Films that contain aluminium and their calculated mean nearest-neighbour distance and density of states near the Fermi level

Listed below are the mean nearest-neighbour distance and density of states near the Fermi level of 10 films that contain aluminium. The numbers come from calculations with PBEsol as the method and VASP 6.6.1 as the code.

```
crystal,crystal structure,film,mean nearest-neighbour distance (Å),DOS within 0.2 eV of the Fermi level (states/eV per atom)
NbAlRu2(110),Heusler,8.7 Å,2.5784,0.6
TiNbAl2Ru(110),I4mm,6.5 Å,2.5812,0.6
Al3CoNi(010),Imm2,7.3 Å,2.4062,0.7
Al6Co(100),I4/mmm,4.2 Å,2.6196,0.7
TiAlCoNi(110),P4mm,4.1 Å,2.3937,0.8
TiAl2Co(11-20),R3m,4.3 Å,2.4019,0.9
Cr4AlSi(110),–,"8 Å, Si at the surface",2.3412,0.9
Al3Rh(110),P4/mmm,4.0 Å,2.5778,0.6
AlCuTe2(11-20),R-3m,5.9 Å,2.6913,0.4
Al2Cu3(100),C2/m,10.6 Å,2.4860,0.3
```

In most pairs of crystals, the one with the larger mean nearest-neighbour distance has the lower density of states near the Fermi level. Al6Co(100) and Al2Cu3(100) go against this tendency: Al6Co(100) has the larger mean nearest-neighbour distance (2.6196 Å against 2.4860 Å), yet its density of states near the Fermi level is higher, 0.7 states/eV per atom against 0.3 states/eV per atom. Of all crystals in the table, AlCuTe2(11-20) has the largest mean nearest-neighbour distance, at 2.6913 Å, and Cr4AlSi(110) the smallest, at 2.3412 Å.